Computed substitution energy, distance to the site's neighbours and gap between filled and empty levels of point defects in crystals that contain bromine

I ran PBE calculations in the unnamed plane-wave code for 8 point defects in crystals that contain bromine, and the table gives their substitution energy, distance to the site's neighbours and gap between filled and empty levels.

```
crystal	crystal structure	defect	substitution energy (eV)	mean distance to neighbours (Å)	gap between filled and empty levels (eV)
KBa2AsBr2	P-6m2	Ca-doped, cell of 24 atoms	0.4	3.3522	1.085
SrHBr	P4/nmm	S-doped, cell of 48 atoms	2.3	3.0835	0.539
CdBr2	–	Au-doped, sheet, cell of 36 atoms	2.6	2.8393	0.430
AuBr	Fddd	Se-doped, +2% biaxial strain in the (110) plane, cell of 32 atoms	0.9	2.3699	0.400
Ti2Br3Cl3	–	Pb-doped, sheet, cell of 32 atoms	1.5	2.9231	0.000
Ag3Br2Cl	P-3m1	Hg-doped, cell of 24 atoms	0.5	3.0284	0.000
Cs2BrCl	R-3m	Se-doped, cell of 28 atoms	3.0	3.7006	0.000
Ag4Br3Cl	Pm-3m	Zn-doped, cell of 32 atoms	0.3	2.7525	0.000
```

Averaged over the 4 crystals that contain chlorine, the gap between filled and empty levels is 0.000 eV. For the rest it is 0.614 eV. Across the table, the gap between filled and empty levels and the distance to the site's neighbours vary without a clear pattern between them. Defect energies are for atoms exchanged with the pure elements, and the defects are neutral.